For 9 crystals that contain gallium I calculated the minimum optical phonon frequency and density with MACE-MPA-0, using MACE 0.3.16, and collected the results in the table below.

```
crystal      structure  min. optical phonon at Γ (cm⁻¹)  density (g/cm³)
Ga6As3P2N         P3m1                               39              4.8
GaInCu2O4        P-3m1                               45              6.0
Ga3CuAs2Se2      P-4m2                               54              5.2
BaSrGa2As2          Pm                               59              5.2
GaOs2P            P2_1                               84             14.0
Ga4CdCuO8        F-43m                              113              6.1
V4GaNi4Si3       P-43m                              128              5.9
TaVBe2Ga2        P-6m2                              146              8.5
TiGaCo2         P4/mmm                              147              7.9
```

Density and minimum optical phonon frequency broadly move in the same direction in this set: a higher density tends to come with a higher minimum optical phonon frequency. Compare GaInCu2O4 with BaSrGa2As2. Although GaInCu2O4 has the higher density, 6.0 g/cm³ against 5.2 g/cm³, its minimum optical phonon frequency of 45 cm⁻¹ is lower than that of BaSrGa2As2, 59 cm⁻¹. A further case is GaOs2P against V4GaNi4Si3. With 14.0 g/cm³ against 5.9 g/cm³, GaOs2P has the higher density, but its minimum optical phonon frequency is lower: 84 cm⁻¹ against 128 cm⁻¹.

A word of caution: this kind of calculation says nothing about whether each crystal can actually be made, and some are known only on paper.